# Computed values for crystals of space group P2_12_12_1: maximum atomic spin moment and band gap on the k-point mesh

Calculations with PBE+U in VASP give the maximum atomic spin moment and band gap on the k-point mesh of the 8 crystals of space group P2_12_12_1 listed in the table below. A gap below 0.1 eV counts as zero. The mean atomic mass needs no calculation of this kind, since the formula determines it. Whether all of these crystals can be made is not something a calculation of this kind can show, and some are known only on paper.

<table>
<tr><th>crystal</th><th>mean atomic mass (u)</th><th>max. spin moment of an atom (μB)</th><th>gap on the k-point mesh (eV)</th></tr>
<tr><td>Cs2RbMnO3</td><td>65</td><td>3.71</td><td>1.01</td></tr>
<tr><td>SrMnTlO4</td><td>59</td><td>1.95</td><td>1.50</td></tr>
<tr><td>BaInCoO4</td><td>54</td><td>2.98</td><td>1.64</td></tr>
<tr><td>CsFeBO3</td><td>41</td><td>3.74</td><td>3.40</td></tr>
<tr><td>CaInNiO4</td><td>40</td><td>2.02</td><td>1.47</td></tr>
<tr><td>KFeAsO4</td><td>33</td><td>3.73</td><td>2.43</td></tr>
<tr><td>RbFeBO3</td><td>33</td><td>3.74</td><td>3.11</td></tr>
<tr><td>KFeBO3</td><td>26</td><td>3.73</td><td>3.11</td></tr>
</table>

As a broad tendency, the crystals with the larger maximum atomic spin moment are also those with the larger band gap on the k-point mesh, but the tendency admits exceptions. One departure from the rule is found in Cs2RbMnO3, whose maximum atomic spin moment of 3.71 μB is larger than the 1.95 μB of SrMnTlO4, while its band gap on the k-point mesh of 1.01 eV is smaller than the 1.50 eV of SrMnTlO4.